What follows are the calculated distance to the site's neighbours and change in volume per atom of 14 point defects in crystals that contain tantalum. The method was PBE+D3(BJ), and the program was VASP.

```
crystal     crystal structure                                                               defect  mean distance to neighbours (Å)  change in volume (%)
TaS2                CdI2 type                                                             11.1% Bi                           2.6589                  4.88
ZrHf2TaSe8               P2/m                                           Sn-doped, cell of 24 atoms                           2.7162                  1.67
TaMo3S8                  Pmm2                                           Br-doped, cell of 24 atoms                           2.6056                  1.49
TaMoSe4                 P-3m1                                            I-doped, cell of 36 atoms                           2.7991                  1.01
TaWMo2Se8                P3m1                                           Bi-doped, cell of 36 atoms                           3.0249                  0.66
TaNbSe2S2                P3m1                                                             8.33% Br                           2.6452                  0.60
TaWSe2S2                P-6m2                                                             12.5% As                           2.5973                  0.32
Ta2Se                  P4/nmm                                           Ti-doped, cell of 24 atoms                           2.7593                 -0.47
TaWS4                   P-6m2   Cr-doped, +1% biaxial strain in the (0001) plane, cell of 24 atoms                           2.3691                 -0.55
TaW3SeS7                 P3m1                                                              14.3% P                           2.5209                 -0.60
TaMoSeS3                 P3m1                                           Re-doped, cell of 24 atoms                           2.4042                 -1.09
TaMoS4                  P-3m1                                           Re-doped, cell of 36 atoms                           2.3972                 -1.34
TaWTe2Se2                P3m1                                            S-doped, cell of 24 atoms                           2.4478                 -1.53
TaWSe4                  P-6m2  P-doped, +0.5% biaxial strain in the (0001) plane, cell of 24 atoms                           2.4268                 -2.11
```

TaS2 with 11.1% Bi has the largest change in volume per atom in the table. The smallest belongs to P-doped TaWSe4. Crystals with a larger distance to the site's neighbours tend to have a larger change in volume per atom as well.

Compare Bi-doped TaWMo2Se8 with TaS2 with 11.1% Bi. The distance to the site's neighbours is 3.0249 Å for Bi-doped TaWMo2Se8 and 2.6589 Å for TaS2 with 11.1% Bi. The change in volume per atom is 0.66 % for Bi-doped TaWMo2Se8 and 4.88 % for TaS2 with 11.1% Bi. So Bi-doped TaWMo2Se8 has the larger distance to the site's neighbours but the smaller change in volume per atom. TaS2 with 11.1% Bi and TaNbSe2S2 with 8.33% Br have nearly the same distance to the site's neighbours, 2.6589 Å and 2.6452 Å. Their change in volume per atom differs clearly, 4.88 % against 0.60 %.